Below are calculated values of the gap between filled and empty levels, substitution energy and distance to the site's neighbours for 14 sulfur-doped crystals. The method throughout was PBEsol, run in the unnamed code.

| crystal | crystal structure | defect | gap between filled and empty levels (eV) | substitution energy (eV) | mean distance to neighbours (Å) |
|---|---|---|---|---|---|
| Ba2LaTaO6 | R-3 | S-doped, cell of 30 atoms | 2.77 | 2.687 | 2.5382 |
| SiGe | P2_1/m | S-doped, +2% biaxial strain in the (001) plane, cell of 32 atoms | 0.00 | 1.066 | 2.5277 |
| KMo3Se3 | P6_3/m | S-doped, cell of 28 atoms | 0.00 | −0.316 | 2.5156 |
| YGaO3 | Pnma | S-doped, cell of 40 atoms | 3.31 | 4.386 | 2.4015 |
| LiNbO3 | R3c | S-doped, cell of 40 atoms | 2.01 | 4.063 | 2.3500 |
| AlCuSe2 | I-42d | S-doped, cell of 32 atoms | 0.98 | −0.435 | 2.2787 |
| AuBr | – | S-doped, sheet, cell of 36 atoms | 0.00 | 0.968 | 2.2602 |
| Ca2Ga2O5 | Ima2 | S-doped, cell of 36 atoms | 1.93 | 3.831 | 2.2570 |
| NiBr2 | – | S-doped, sheet, cell of 36 atoms | 0.00 | 1.023 | 2.2382 |
| Cu3PSe4 | Pmn2_1 | S-doped, cell of 32 atoms | 0.05 | −0.300 | 2.2248 |
| SiC | R3m | S-doped, cell of 70 atoms | 0.00 | 3.218 | 2.2106 |
| CaMoO4 | I4_1/a | S-doped, cell of 24 atoms | 2.20 | 3.580 | 2.1747 |
| Sr3V2O8 | R-3m | S-doped, cell of 52 atoms | 3.02 | 3.102 | 2.1419 |
| NiF2 | rutile | S-doped, −0.8% biaxial strain in the (001) plane, cell of 24 atoms | 0.13 | 3.498 | 2.0940 |

Of the crystals listed, S-doped Ba2LaTaO6 has the largest distance to the site's neighbours, at 2.5382 Å, whilst S-doped NiF2 has the smallest, at 2.0940 Å. No obvious pattern links the substitution energy of these crystals to their distance to the site's neighbours.